# Computed change in volume per atom and distance to the site's neighbours, point defects in crystals that contain aluminium

For 18 point defects in crystals that contain aluminium, the table gives the change in volume per atom and distance to the site's neighbours as calculated with PBE in CP2K 2026.2.

| crystal | crystal structure | defect | change in volume (%) | mean distance to neighbours (Å) |
|---|---|---|---|---|
| Al3In2Sb5 | R3m | 12.5% Si | -0.6 | 2.68 |
| Al3GaSbAs2P | Pm | Zn-doped, cell of 32 atoms | -0.4 | 2.52 |
| Al3GaSb4 | R3m | 16.7% Zn | -0.4 | 2.70 |
| AlWN2 | P3m1 | 11.1% Co | -0.3 | 1.87 |
| Al2Ga2InP5 | Imm2 | 10% Si | -0.3 | 2.31 |
| Ta3Al5 | P4/mmm | 5% Si | -0.3 | 2.82 |
| AlGaPN | P3m1 | 12.5% O, +0.8% biaxial strain in the (0001) plane | -0.1 | 2.17 |
| Al4CuIr | I422 | Ru-doped, cell of 24 atoms | 0.0 | 2.57 |
| Al3Co | Cu3Au type | 25% Ni | 0.9 | 2.69 |
| Sc3AlInN5 | I4mm | 10% C | 1.2 | 2.31 |
| AlGa5N6 | P3m1 | 5.56% O | 1.3 | 2.05 |
| NbAlMoC | P-6m2 | 12.5% Cd | 1.3 | 3.02 |
| Al4CuPt | I422 | 6.25% In | 1.9 | 3.08 |
| Al2Ru | Fddd | Cd-doped, cell of 24 atoms | 2.1 | 2.74 |
| AlCo | CsCl type | 12.5% Ru | 2.5 | 2.51 |
| BaAl2P2 | P6_3/mmc | 25% Ge | 3.2 | 2.50 |
| ScAlGa2N4 | P-42m | Y-doped, cell of 32 atoms | 3.6 | 2.23 |
| Hf3Al2WC2 | P3m1 | 25% Si | 4.7 | 2.61 |

Across the table, change in volume per atom and distance to the site's neighbours vary without a clear pattern between them.